The following table presents the density and volume per atom of 8 crystals that contain iron, as calculated with r2SCAN using GPAW.

```
crystal             density (g/cm³)  volume per atom (Å³)
GaFeCo2 (Cmmm)                  8.7                 11.59
Fe7Co (Im-3m)                   8.0                 11.65
BaFe2SnO6 (P4/mmm)              6.5                 11.82
ZnFe5 (Cmmm)                    7.9                 12.08
Ti4FeS8 (C2/m)                  3.8                 17.03
LaFeAsO (P4/nmm)                6.9                 17.27
Zr6FeS2 (P-62m)                 6.7                 18.26
FeSb2S4 (Pnma)                  5.0                 20.39
```

In general, the density tends to be lower where the volume per atom is larger. A counterexample is provided by LaFeAsO and BaFe2SnO6. With a volume per atom of 17.27 Å³, LaFeAsO exceeds the 11.82 Å³ of BaFe2SnO6 in this respect, yet its density is higher: 6.9 g/cm³, as opposed to 6.5 g/cm³ for BaFe2SnO6. The higher density of LaFeAsO compared with BaFe2SnO6, despite its larger volume per atom, follows from its greater mean atomic mass, 71.42 u as opposed to 46.37 u. Density being mean atomic mass over volume per atom, the heavier atoms more than compensate for the additional space. Another exception concerns Zr6FeS2, whose volume per atom of 18.26 Å³ is larger than the 17.03 Å³ of Ti4FeS8, while its density of 6.7 g/cm³ is nonetheless higher than the 3.8 g/cm³ of Ti4FeS8. The mean atomic mass of Zr6FeS2 is 74.15 u, whereas that of Ti4FeS8 is 38.75 u. Because density is this mass divided by the volume per atom, the heavier atoms of Zr6FeS2 make it the denser crystal even though its volume per atom is larger. GaFeCo2 and BaFe2SnO6 have nearly the same volume per atom, 11.59 Å³ and 11.82 Å³, yet their densities differ clearly, at 8.7 g/cm³ and 6.5 g/cm³. The values of the density span the interval between 3.8 g/cm³, found for Ti4FeS8, and 8.7 g/cm³, found for GaFeCo2.